# Computed effective electron mass and mean nearest-neighbour distance of crystals that contain lead

The following table covers 15 crystals that contain lead. It shows their calculated effective electron mass and mean nearest-neighbour distance, obtained with PBEsol in VASP.

```json
[
  {"crystal": "Hg2PbTe2Se", "structure": "Cm", "electron mass (mₑ)": 0.16, "mean nearest-neighbour distance (Å)": 2.758},
  {"crystal": "Cs2Pb2I2BrCl3", "structure": "Pmmm", "electron mass (mₑ)": 0.16, "mean nearest-neighbour distance (Å)": 3.132},
  {"crystal": "Cd2Pb3Te2S3", "structure": "R3m", "electron mass (mₑ)": 0.20, "mean nearest-neighbour distance (Å)": 2.905},
  {"crystal": "CdPbS2", "structure": "R-3m", "electron mass (mₑ)": 0.23, "mean nearest-neighbour distance (Å)": 2.780},
  {"crystal": "Li4PbSe2I2", "structure": "P4/mmm", "electron mass (mₑ)": 0.25, "mean nearest-neighbour distance (Å)": 2.660},
  {"crystal": "Cs2Pb2IBr2Cl3", "structure": "Pmm2", "electron mass (mₑ)": 0.26, "mean nearest-neighbour distance (Å)": 3.060},
  {"crystal": "Cd4Pb2Se3S3", "structure": "P3m1", "electron mass (mₑ)": 0.28, "mean nearest-neighbour distance (Å)": 2.617},
  {"crystal": "ZrHfPb2O6", "structure": "Amm2", "electron mass (mₑ)": 0.32, "mean nearest-neighbour distance (Å)": 2.128},
  {"crystal": "Cd5PbTeSe5", "structure": "Cm", "electron mass (mₑ)": 0.33, "mean nearest-neighbour distance (Å)": 2.667},
  {"crystal": "Mg4PbSe2S3", "structure": "I4mm", "electron mass (mₑ)": 0.38, "mean nearest-neighbour distance (Å)": 2.580},
  {"crystal": "Pb4Te2SeS", "structure": "Cm", "electron mass (mₑ)": 0.40, "mean nearest-neighbour distance (Å)": 2.967},
  {"crystal": "BaHfSnPbO6", "structure": "P4mm", "electron mass (mₑ)": 0.42, "mean nearest-neighbour distance (Å)": 2.191},
  {"crystal": "ZnPbSe2", "structure": "R3m", "electron mass (mₑ)": 0.43, "mean nearest-neighbour distance (Å)": 2.564},
  {"crystal": "Zr3PbO4F6", "structure": "Fm-3m", "electron mass (mₑ)": 1.06, "mean nearest-neighbour distance (Å)": 2.179},
  {"crystal": "Ta2PbO6", "structure": "Pnma", "electron mass (mₑ)": 1.08, "mean nearest-neighbour distance (Å)": 2.011}
]
```

For the mean nearest-neighbour distance, the two ends of the range are Cs2Pb2I2BrCl3 and Ta2PbO6. Cs2Pb2I2BrCl3 sits at the top with 3.132 Å, and Ta2PbO6 sits at the bottom with 2.011 Å. Most crystals with a larger effective electron mass have a smaller mean nearest-neighbour distance. This is a tendency, not a strict rule. The tendency does not hold everywhere. Take Pb4Te2SeS and Li4PbSe2I2. The effective electron mass of Pb4Te2SeS is 0.40 mₑ and that of Li4PbSe2I2 is 0.25 mₑ, so Pb4Te2SeS has the larger effective electron mass. Even so, the mean nearest-neighbour distance of Pb4Te2SeS is larger than that of Li4PbSe2I2, 2.967 Å compared with 2.660 Å. Cs2Pb2IBr2Cl3 and Hg2PbTe2Se also go against the tendency. With 0.26 mₑ, the effective electron mass of Cs2Pb2IBr2Cl3 is larger than the 0.16 mₑ of Hg2PbTe2Se. Its mean nearest-neighbour distance, however, is larger, at 3.060 Å compared with 2.758 Å.